Densities of states near the Fermi level of crystals that contain titanium from calculation

Using VASP 6.6.1 with PBE, we calculated the densities of states near the Fermi level of 14 crystals that contain titanium, and the results are collected in the table. Before the calculations, each structure was relaxed with LDA. Mean atomic mass is not a calculated result but follows from the chemical formula.

| crystal | mean atomic mass (u) | DOS within 0.2 eV of the Fermi level (states/eV per atom) |
|---|---|---|
| TiSi2 (Fddd) | 34.7 | 0.36 |
| TiNbSi4 (Amm2) | 42.2 | 0.40 |
| TiNbCu4 (F-43m) | 65.8 | 1.66 |
| Ti3NbSi4 (Pmmm) | 43.6 | 0.56 |
| TiCoNiSi6 (I4mm) | 37.1 | 0.33 |
| ZrTiSiGe (Pmm2) | 60.0 | 0.40 |
| ZrTiSi4 (Amm2) | 41.9 | 0.23 |
| TiSi (Pnma) | 38.0 | 0.29 |
| La2Ti3AuSi4 (P-4m2) | 73.1 | 0.87 |
| NaTiAsCl (R3m) | 45.3 | 0.68 |
| ZrTi3Si4 (Pmmm) | 43.4 | 0.55 |
| HfTi3Si4 (Pmmm) | 54.3 | 0.53 |
| Zr3Ti3C4 (P3m1) | 46.5 | 0.26 |
| Ti3TaSi4 (Pmmm) | 54.6 | 0.56 |

Mean atomic mass and density of states near the Fermi level tend to rise together here: where the mean atomic mass is higher, the density of states near the Fermi level is usually higher too. For ZrTiSiGe (mean atomic mass 60.0 u, density of states near the Fermi level 0.40 states/eV per atom) and Ti3NbSi4 (mean atomic mass 43.6 u, density of states near the Fermi level 0.56 states/eV per atom), the tendency fails: the higher mean atomic mass belongs to ZrTiSiGe, yet its density of states near the Fermi level is lower.

Among all entries, TiNbCu4 shows the highest density of states near the Fermi level (1.66 states/eV per atom) and ZrTiSi4 the lowest (0.23 states/eV per atom). Of the entries, 3 contain niobium. Their mean density of states near the Fermi level is 0.87 states/eV per atom, against 0.46 states/eV per atom for the remainder.